For this report, 9 crystals that contain gallium were studied. Their band gap, mean nearest-neighbour distance and density, as calculated with PBEsol+D3(BJ) in GPAW, are shown in the table. The column with the mean atomic mass follows from the formula alone and is not a calculated result.

| crystal | structure | band gap (eV) | mean nearest-neighbour distance (Å) | density (g/cm³) | mean atomic mass (u) |
|---|---|---|---|---|---|
| Ga2In2SbAs2P | Pmm2 | 0.000 | 2.4829 | 5.5 | 84 |
| GaIn2AsP2 | P3m1 | 0.172 | 2.4545 | 5.1 | 73 |
| Ga3SbAsP | Pm | 0.307 | 2.4185 | 5.2 | 73 |
| Ga4SbAsP2 | Amm2 | 0.187 | 2.4080 | 5.0 | 67 |
| Ga2Au2TeS3 | C2 | 0.832 | 2.3589 | 7.2 | 95 |
| AlGa2P3 | P3m1 | 1.436 | 2.3522 | 3.6 | 43 |
| KGaSO | Pmm2 | 0.000 | 2.1735 | 3.3 | 39 |
| GaIn3N4 | P3m1 | 0.000 | 2.0680 | 6.9 | 59 |
| Al2GaB3As3N3 | P-62m | 0.444 | 1.8785 | 3.9 | 35 |

There is a general tendency for the mean nearest-neighbour distance and the mean atomic mass to rise together, so a larger mean nearest-neighbour distance usually comes with a higher mean atomic mass. An exception is GaIn2AsP2: its mean nearest-neighbour distance is larger than that of Ga2Au2TeS3 (2.4545 Å against 2.3589 Å), yet its mean atomic mass is lower (73 u against 95 u).

Although the mean nearest-neighbour distance of Ga2Au2TeS3 (2.3589 Å) is almost equal to that of AlGa2P3 (2.3522 Å), the mean atomic mass differs clearly: 95 u against 43 u. Of the crystals in the table, Ga2In2SbAs2P has the largest mean nearest-neighbour distance, at 2.4829 Å, and Al2GaB3As3N3 has the smallest mean nearest-neighbour distance, at 1.8785 Å.